**Calculated density of states near the Fermi level, density and volume per atom of crystals of two elements**

We calculated the density of states near the Fermi level, density and volume per atom of 9 crystals of two elements with r2SCAN+rVV10. The calculations were run in VASP 6.6.1. The results are in the table. The mean atomic mass is fixed by the formula. The calculations do not change it.

```
crystal,DOS within 0.2 eV of the Fermi level (states/eV per atom),density (g/cm³),volume per atom (Å³),mean atomic mass (u)
MoN (rock salt),0.8,9.1,10.1,55
HfRh3 (Cu3Au type),0.8,13.6,14.9,122
NiW2 (fluorite),1.2,15.1,15.7,142
ScPt3 (Cu3Au type),0.7,16.7,15.7,158
Al2Ru (antifluorite),0.4,5.2,16.4,52
IrPb (NiAs type),0.4,15.9,20.9,200
PdPb2 (I4/mcm),0.5,12.5,23.1,174
GeSn (rock salt),0.5,6.8,23.4,96
ScSb (rock salt),0.1,5.5,25.3,83
```

The density is highest for ScPt3, at 16.7 g/cm³. It is lowest for Al2Ru, at 5.2 g/cm³. Crystals with a higher density mostly have a higher mean atomic mass as well. This is a trend, not a strict rule. Compare NiW2 with PdPb2. The density is higher for NiW2 (15.1 g/cm³) than for PdPb2 (12.5 g/cm³). But the mean atomic mass of NiW2 (142 u) is lower than that of PdPb2 (174 u). The volume per atom is 23.1 Å³ for PdPb2. For NiW2 it is 15.7 Å³. This larger volume makes PdPb2 less dense, although its atoms are heavier.